# Crystals of space group Cmcm: effective electron mass and minimum direct gap

Calculations with PBE in the unnamed plane-wave code gave the effective electron mass and minimum direct gap shown here. The set covers 10 crystals of space group Cmcm.

| crystal | electron mass (mₑ) | minimum direct gap (eV) |
|---|---|---|
| CsCu2Cl3 | 0.4 | 1.9 |
| Si | 0.3 | 0.6 |
| LiH2ClO | 0.5 | 5.4 |
| YSc2N3 | 0.4 | 0.5 |
| TlPbI3 | 0.4 | 2.2 |
| NaHO | 0.5 | 2.8 |
| Na2WO4 | 0.7 | 4.6 |
| YGa2N3 | 0.1 | 0.7 |
| Na2SO4 | 0.5 | 5.1 |
| Te6Br2O11 | 0.9 | 2.5 |

In most cases, where the minimum direct gap is larger, the effective electron mass is larger. LiH2ClO goes against this. Its minimum direct gap is larger than that of Te6Br2O11 (5.4 eV against 2.5 eV). Yet its effective electron mass is smaller (0.5 mₑ against 0.9 mₑ). One more exception concerns YGa2N3 and YSc2N3. The minimum direct gap is 0.7 eV for YGa2N3 and 0.5 eV for YSc2N3, so it is larger for YGa2N3. The effective electron mass is 0.1 mₑ for YGa2N3 and 0.4 mₑ for YSc2N3. So YGa2N3 has the smaller effective electron mass here as well. Split the table by whether the crystals contain oxygen. The 5 that do have a mean effective electron mass of 0.6 mₑ. The others have 0.3 mₑ.